We calculated elastic constant C33, bulk modulus and Young's modulus for 10 crystals that contain zinc. The method was PET-OMat-S, and the program was UPET.

```json
[
  {"crystal": "ZnPt6Sn", "structure": "P4/mmm", "C33 (GPa)": 240, "bulk modulus (GPa)": 198.6, "Young's modulus (GPa)": 145},
  {"crystal": "Zn5CuO6", "structure": "P3m1", "C33 (GPa)": 195, "bulk modulus (GPa)": 125.0, "Young's modulus (GPa)": 105},
  {"crystal": "MnZnAlCu", "structure": "P4mm", "C33 (GPa)": 133, "bulk modulus (GPa)": 116.6, "Young's modulus (GPa)": 146},
  {"crystal": "Zn3Pt2", "structure": "P6_3/mmc", "C33 (GPa)": 193, "bulk modulus (GPa)": 105.8, "Young's modulus (GPa)": 52},
  {"crystal": "ZnCN2", "structure": "R-3m", "C33 (GPa)": 359, "bulk modulus (GPa)": 100.1, "Young's modulus (GPa)": 86},
  {"crystal": "ZnBe3Se3S", "structure": "R3m", "C33 (GPa)": 148, "bulk modulus (GPa)": 72.4, "Young's modulus (GPa)": 112},
  {"crystal": "Mn3Zn2Tl", "structure": "P4/mmm", "C33 (GPa)": 86, "bulk modulus (GPa)": 63.1, "Young's modulus (GPa)": 71},
  {"crystal": "Zn8Te3SeS4", "structure": "P3m1", "C33 (GPa)": 108, "bulk modulus (GPa)": 53.9, "Young's modulus (GPa)": 65},
  {"crystal": "Zn2CdSe3", "structure": "P6_3mc", "C33 (GPa)": 99, "bulk modulus (GPa)": 50.1, "Young's modulus (GPa)": 57},
  {"crystal": "ZnSnTe2", "structure": "R-3m", "C33 (GPa)": 71, "bulk modulus (GPa)": 44.2, "Young's modulus (GPa)": 41}
]
```

The Young's modulus ranges from 41 GPa for ZnSnTe2 to 146 GPa for MnZnAlCu. Crystals with a higher Young's modulus mostly have a higher bulk modulus as well. Mn3Zn2Tl and Zn3Pt2 go against the tendency. The Young's modulus is higher for Mn3Zn2Tl, at 71 GPa against 52 GPa. Its bulk modulus is still lower, at 63.1 GPa against 105.8 GPa. With a Young's modulus of 145 GPa, ZnPt6Sn nearly matches MnZnAlCu at 146 GPa. The bulk modulus is 198.6 GPa for ZnPt6Sn but 116.6 GPa for MnZnAlCu.